Calculation record: electron affinity and band gap of films with (11-20) faces

Listed below are 12 films with (11-20) faces with their electron affinity and band gap, calculated in the unnamed plane-wave code at the HSE06 level. The crystal structures were relaxed beforehand with r2SCAN.

| crystal | crystal structure | film | electron affinity (eV) | band gap (eV) |
|---|---|---|---|---|
| CaRu2O6(11-20) | P-31m | 5.2 Å | 4.604 | 0.727 |
| CuSiAsS(11-20) | R3m | 7.5 Å | 4.540 | 1.248 |
| HgGeS(11-20) | P3m1 | 5.3 Å | 4.013 | 1.694 |
| GaInAs2(11-20) | R3m | 10.4 Å | 3.860 | 1.407 |
| AlGa2In2Sb5(11-20) | R3m | 4.5 Å | 3.566 | 1.704 |
| MgZn2Cd2Te5(11-20) | R3m | 8.9 Å | 3.325 | 2.554 |
| Si2GeSn(11-20) | R3m | 8.3 Å, H-capped | 3.117 | 1.805 |
| GaAlN2(11-20) | R3m | 7.8 Å | 3.115 | 3.138 |
| BaHfAs2(11-20) | R-3m | 4.0 Å | 2.569 | 1.625 |
| NaCoO2(11-20) | R-3m | 5.8 Å | 2.301 | 2.637 |
| KYS2(11-20) | R-3m | 10.1 Å | 1.996 | 3.039 |
| LaAlO3(11-20) | R-3c | 10.7 Å | 1.964 | 5.195 |

CaRu2O6(11-20) shows the largest electron affinity in the table, 4.604 eV. The smallest electron affinity, 1.964 eV, belongs to LaAlO3(11-20). Across the table, the band gap mostly decreases as the electron affinity increases. MgZn2Cd2Te5(11-20) and BaHfAs2(11-20) depart from this tendency. The electron affinity of MgZn2Cd2Te5(11-20) is larger (3.325 eV against 2.569 eV), but its band gap is larger (2.554 eV against 1.625 eV). For KYS2(11-20) and LaAlO3(11-20), the electron affinity nearly coincides (1.996 eV, 1.964 eV), while the band gap separates them (3.039 eV, 5.195 eV).